**Crystals that contain beryllium: elastic constant C44 and effective hole mass**

This table records the elastic constant C44 and effective hole mass calculated for 9 crystals that contain beryllium. VASP was used with PBEsol throughout.

\begin{tabular}{lrrr}
\hline
crystal & structure & C44 (GPa) & hole mass (mₑ) \\
\hline
BeO & P4\_2/mnm & 129 & 1.19 \\
Be4CdSe3S2 & I-4m2 & 46 & 0.71 \\
Be2GaCuS4 & I-42m & 66 & 0.55 \\
Be2InCuS4 & I-42m & 55 & 0.48 \\
Be5SeS4 & I-4m2 & 79 & 0.46 \\
Zn3BeSeS3 & P3m1 & 31 & 0.43 \\
MgBe3Te4 & P-43m & 32 & 0.33 \\
ZnBeCdSe3 & P3m1 & 22 & 0.30 \\
Be2Cd3Se4S & I-4m2 & 26 & 0.27 \\
\hline
\end{tabular}

The effective hole mass tended to follow the elastic constant C44. Crystals whose elastic constant C44 was higher generally showed a larger effective hole mass. The tendency did not hold for Be5SeS4 and Be4CdSe3S2. Be5SeS4 had an elastic constant C44 of 79 GPa and an effective hole mass of 0.46 mₑ, while Be4CdSe3S2 had 46 GPa and 0.71 mₑ, so the higher elastic constant C44 came with the smaller effective hole mass. Splitting the table into the 3 crystals that contain cadmium and the rest gave mean elastic constants C44 of 31 GPa and 65 GPa.